I calculated defect formation energy and outward shift of the neighbours for 9 point defects in crystals that contain silicon with r2SCAN, using VASP. The results are collected in the table below.

```
crystal    crystal structure                                                defect  defect formation energy (eV)  mean outward shift of neighbours (Å)
Ga2Si2O7                C2/m                   Si-on-Ga antisite, cell of 33 atoms                           0.7                                 −0.24
Si5GeC4                 Imm2     Ge-on-Si antisite (next to 3 C), cell of 30 atoms                           1.1                                  0.07
Si8GeSn3                P31m  Si vacancy (next to 1 Ge and 3 Sn), cell of 35 atoms                           1.2                                 −0.31
Si11Sn                    Cm          Si vacancy (site 11 of 11), cell of 35 atoms                           1.5                                 −0.52
PdPtSi2               P2_1/m                          Pd vacancy, cell of 31 atoms                           1.7                                 −0.10
TaSi2                 P6_222            Si vacancy (site 1 of 2), cell of 26 atoms                           2.1                                 −0.03
Si9Sn                     Cm            Si vacancy (site 8 of 9), cell of 29 atoms                           4.0                                 −0.07
NbSiC2                P6_3mc                    C-on-Si antisite, cell of 32 atoms                           4.4                                 −0.22
SiGe2SnO8               Imm2             O vacancy (site 3 of 4), cell of 35 atoms                           4.4                                 −0.08
```

I find the largest outward shift of the neighbours for the Ge-on-Si antisite in Si5GeC4 (0.07 Å) and the smallest for the Si vacancy in Si11Sn (−0.52 Å). Comparing the outward shift of the neighbours with the defect formation energy, I find no consistent pattern. Here every defect is neutral, and the energies count atoms as exchanged with the pure elements.